Using VASP with r2SCAN, the elastic constant C13, elastic constant C11, elastic constant C33 and density of 12 crystals that contain ruthenium were calculated, and they are listed in the following table.

| crystal | C13 (GPa) | C11 (GPa) | C33 (GPa) | density (g/cm³) |
|---|---|---|---|---|
| ThRu3B2 (P6/mmm) | 145 | 420.4 | 403.6 | 11.39 |
| NiRu (P4/mmm) | 222 | 408.4 | 354.3 | 10.98 |
| ThLaRu6B4 (P6/mmm) | 143 | 392.8 | 374.2 | 10.42 |
| Al4Co2RhRu (I4/mmm) | 125 | 389.0 | 381.8 | 7.26 |
| NbRu (P4/mmm) | 201 | 346.9 | 347.4 | 10.21 |
| Al2Ru (I4/mmm) | 119 | 326.4 | 301.2 | 6.25 |
| RuO2 (rutile) | 209 | 322.0 | 575.9 | 7.06 |
| Al4Co2AgRu (I4/mmm) | 140 | 313.7 | 239.4 | 7.04 |
| RuGe2 (I4/mcm) | 104 | 291.6 | 295.2 | 8.78 |
| ThRu2Ge2 (I4/mmm) | 106 | 255.1 | 254.0 | 10.55 |
| RuSn2 (I4/mcm) | 86 | 233.1 | 217.9 | 9.59 |
| RuSbO3 (R3c) | 56 | 226.4 | 45.8 | 7.51 |

- As a tendency, the elastic constant C13 increases with the elastic constant C11, so crystals with a higher elastic constant C11 mostly show a higher elastic constant C13.
- ThLaRu6B4 goes against this tendency: its elastic constant C11 is higher than that of RuO2 (392.8 GPa against 322.0 GPa), yet its elastic constant C13 is lower (143 GPa against 209 GPa).
- Although Al2Ru and RuO2 are close in elastic constant C11 (326.4 GPa against 322.0 GPa), their elastic constants C13 are clearly apart: 119 GPa for Al2Ru and 209 GPa for RuO2.